Elastic constant C44 and maximum zone-centre phonon frequency without LO shift, crystals of space group P3m1 that contain selenium

Below are elastic constant C44 and maximum zone-centre phonon frequency without LO shift of 11 crystals of space group P3m1 that contain selenium. All values were calculated with PET-OMAD-S in UPET.

| crystal | C44 (GPa) | max. phonon at Γ, no LO shift (cm⁻¹) |
|---|---|---|
| CdCu3Se2S2 | 11.1 | 312.6 |
| CdHg3Se2S2 | 11.8 | 265.9 |
| Cd3Hg3SeS5 | 11.9 | 289.4 |
| Cd2Hg2SeS3 | 12.1 | 279.6 |
| Cd3Te2Se | 12.2 | 178.1 |
| Mg2Hg2SeS3 | 12.4 | 341.3 |
| Mg3Zn3Se5S | 13.0 | 333.7 |
| ZnBeCd4Te4Se2 | 14.6 | 529.3 |
| BeCd3TeSe3 | 15.4 | 492.5 |
| Zn2BeSeS2 | 31.3 | 579.4 |
| Be3CdSe2S2 | 31.6 | 619.3 |

Be3CdSe2S2 has the highest maximum zone-centre phonon frequency without LO shift at 619.3 cm⁻¹. Cd3Te2Se has the lowest maximum zone-centre phonon frequency without LO shift at 178.1 cm⁻¹. On the whole, maximum zone-centre phonon frequency without LO shift follows elastic constant C44: the higher the elastic constant C44, the higher the maximum zone-centre phonon frequency without LO shift, with exceptions. One exception: the elastic constant C44 of Cd3Te2Se is higher than that of CdCu3Se2S2, 12.2 GPa against 11.1 GPa, yet its maximum zone-centre phonon frequency without LO shift, 178.1 cm⁻¹, is lower than 312.6 cm⁻¹. Mean maximum zone-centre phonon frequency without LO shift: 555.1 cm⁻¹ for the 4 crystals that contain beryllium, 285.8 cm⁻¹ for the others.